Calculated density and mean nearest-neighbour distance of crystals that contain indium

For 7 crystals that contain indium, the table gives the density and mean nearest-neighbour distance as calculated with LDA. The calculations were run in GPAW. The mean atomic mass follows from the formula of each crystal, so it is known before any calculation is run.

| crystal | structure | mean atomic mass (u) | density (g/cm³) | mean nearest-neighbour distance (Å) |
|---|---|---|---|---|
| LuInCu2 | Heusler | 104.22 | 10.754 | 2.755 |
| GaInAsP | R3m | 72.61 | 5.138 | 2.416 |
| Ga2In2As3P | Pm | 78.10 | 5.407 | 2.446 |
| In2CuAsSe2 | I-4m2 | 87.67 | 5.924 | 2.482 |
| InPd3 | Cu3Au type | 108.52 | 11.874 | 2.779 |
| In4TeSe2S | P3m1 | 97.11 | 5.716 | 2.635 |
| In2CdSe4 | P-42m | 93.99 | 5.795 | 2.583 |

The two ends of the mean nearest-neighbour distance column are InPd3, whose value of 2.779 Å is the largest, and GaInAsP, whose value of 2.416 Å is the smallest. If the table is sorted by mean nearest-neighbour distance, it is also sorted by mean atomic mass, with no crystal out of place.